Calculated values: volume per atom and formation energy of crystals of four elements

We calculated the volume per atom and formation energy of 15 crystals of four elements with LDA in the unnamed code. The table collects the results. Mean atomic masses are obtained from the formulas alone and are not results of the calculations.

| crystal | structure | volume per atom (Å³) | formation energy (eV/atom) | mean atomic mass (u) |
|---|---|---|---|---|
| TiV2RuO8 | Imm2 | 9.72 | -2.5536 | 32 |
| ZrSiGe2O8 | Immm | 9.61 | -2.5947 | 33 |
| Al2Ga4PN5 | P3m1 | 12.05 | -0.7732 | 36 |
| Sr3ZnFe2O6 | P4/mmm | 12.46 | -2.2392 | 45 |
| In2SiSnO6 | I4/m | 10.78 | -1.7961 | 47 |
| YNbCd2O6 | Fm-3m | 13.57 | -2.1295 | 50 |
| Zr2HfWCl12 | R-3m | 28.30 | -1.5419 | 61 |
| LiTlSO | P4/nmm | 15.11 | -0.7705 | 65 |
| Ti2SnPb3O9 | Cm | 12.41 | -2.3082 | 65 |
| TaPb2BiO6 | I4/m | 14.41 | -1.9600 | 90 |
| Sn2TeSe2S | P3m1 | 24.83 | -0.1556 | 93 |
| ZnCdTeSe | R3m | 27.02 | -0.4132 | 96 |
| TaWCN | Pmn2_1 | 10.32 | -0.8281 | 98 |
| Cd2Pb2Se3S | I4/mmm | 23.94 | -0.4691 | 114 |
| Cs2Pb2I3Cl3 | Pmmm | 39.84 | -1.4538 | 117 |

Crystals with a higher mean atomic mass tend to have a larger volume per atom. Compared with Zr2HfWCl12, TaWCN has the higher mean atomic mass (98 u against 61 u), yet its volume per atom is smaller, at 10.32 Å³ against 28.30 Å³. The volume per atom ranges from 9.61 Å³ for ZrSiGe2O8 to 39.84 Å³ for Cs2Pb2I3Cl3.